Crystals that contain fluorine: density, mean nearest-neighbour distance and maximum atomic spin moment

Listed below are 11 crystals that contain fluorine together with their density, mean nearest-neighbour distance and maximum atomic spin moment, as calculated in SIESTA 5.4.2 at the PBEsol+U level.

| crystal | density (g/cm³) | mean nearest-neighbour distance (Å) | max. spin moment of an atom (μB) |
|---|---|---|---|
| ZnCdCu2F8 (I422) | 5.56 | 1.9786 | 0.76 |
| KNiF3 (cubic perovskite) | 4.01 | 2.1675 | 1.80 |
| AlNiF5 (Immm) | 3.74 | 1.8189 | 1.81 |
| CoF2 (P4_2/mnm) | 4.61 | 2.0153 | 2.74 |
| CsRbKCrF6 (F-43m) | 4.03 | 2.2281 | 2.82 |
| Cs2KCrF6 (Fm-3m) | 4.39 | 2.2378 | 2.83 |
| NaCoF4 (Cmmm) | 3.42 | 1.9564 | 3.25 |
| KNaMnF4 (I4mm) | 2.95 | 2.1636 | 4.63 |
| RbKMnF4 (I4mm) | 3.56 | 2.2664 | 4.65 |
| KMnTlF4 (I4mm) | 5.28 | 2.2505 | 4.65 |
| CsKMnF4 (I4mm) | 4.00 | 2.3090 | 4.66 |

The maximum atomic spin moment and the mean nearest-neighbour distance tend to rise together: a larger maximum atomic spin moment mostly goes with a larger mean nearest-neighbour distance. Compare NaCoF4 with KNiF3. The maximum atomic spin moment is 3.25 μB for NaCoF4 and 1.80 μB for KNiF3, so NaCoF4 has the larger maximum atomic spin moment, but its mean nearest-neighbour distance is smaller: 1.9564 Å against 2.1675 Å. Of the crystals listed, CsKMnF4 has the largest maximum atomic spin moment (4.66 μB) and ZnCdCu2F8 the smallest (0.76 μB).